## Comparing elastic constant C12 and elastic constant C13 across crystals of three elements

The following table covers 16 crystals of three elements. It shows their calculated elastic constant C12 and elastic constant C13, obtained with MACE-MPA-0+D3(BJ) in MACE 0.3.16.

```
crystal	structure	C12 (GPa)	C13 (GPa)
In2SeS	P3m1	27	8
In2SeS	R3m	28	8
TiSn3Se8	P-3m1	29	4
Hf5SeS9	P3m1	30	11
InGeTe3	R-3	32	15
Ba3SnO5	I4/mcm	36	54
Na3AgO2	R-3m	40	24
GaIn4As5	R3m	43	36
InPO4	I4_1/amd	51	146
YGaN2	P-4m2	85	109
ScInO3	P3m1	107	48
HfSi5N8	R-3m	139	120
ZnSnO3	R3m	156	138
ZrGeO4	P-42_1m	165	132
HfGeO4	P-42_1m	170	137
LiYO2	I4_1/amd	340	57
```

For the elastic constant C12, the two ends of the range are LiYO2 and In2SeS (P3m1). LiYO2 sits at the top with 340 GPa, and In2SeS (P3m1) sits at the bottom with 27 GPa. Compare the columns for elastic constant C12 and elastic constant C13. Where the elastic constant C12 is higher, the elastic constant C13 is mostly higher too. LiYO2 and InPO4 go against this tendency. LiYO2 has the higher elastic constant C12 of the two (340 GPa and 51 GPa), but its elastic constant C13 of 57 GPa is lower than that of InPO4, which is 146 GPa.